**Table of minimum direct gap, electron affinity, ionisation energy and surface energy for films with (100) faces**

The table lists 7 films with (100) faces with their minimum direct gap, electron affinity, ionisation energy and surface energy. All values were calculated with PBEsol in VASP 6.6.1.

```
crystal          crystal structure    film  minimum direct gap (eV)  electron affinity (eV)  ionisation energy (eV)  surface energy (J/m²)
AlIn2SbP2(100)                Imm2   4.2 Å                      1.4                     3.8                   5.124                    0.5
ZnCd2Te3(100)                I-4m2   6.7 Å                      1.5                     3.7                   5.181                    0.3
LiInO2(100)               I4_1/amd  10.8 Å                      2.1                     3.7                   5.532                    0.8
NaLiAsPN4(100)                 I-4   9.9 Å                      1.3                     3.2                   4.515                    1.8
LiSiNO(100)                 Pca2_1  13.0 Å                      3.8                     2.4                   6.039                    1.7
BaSrTiSnO6(100)                I-4   5.7 Å                      3.1                     2.2                   5.096                    0.9
CsRbSe(100)                 P4/nmm   8.6 Å                      1.6                     1.8                   3.272                    0.2
```

The largest value of the surface energy is 1.8 J/m², for NaLiAsPN4(100). The smallest is 0.2 J/m², for CsRbSe(100). The surface energy varies without a clear pattern when the crystals are compared by ionisation energy. Among the crystals, 3 contain lithium. Their mean surface energy is 1.4 J/m², against 0.5 J/m² for the rest.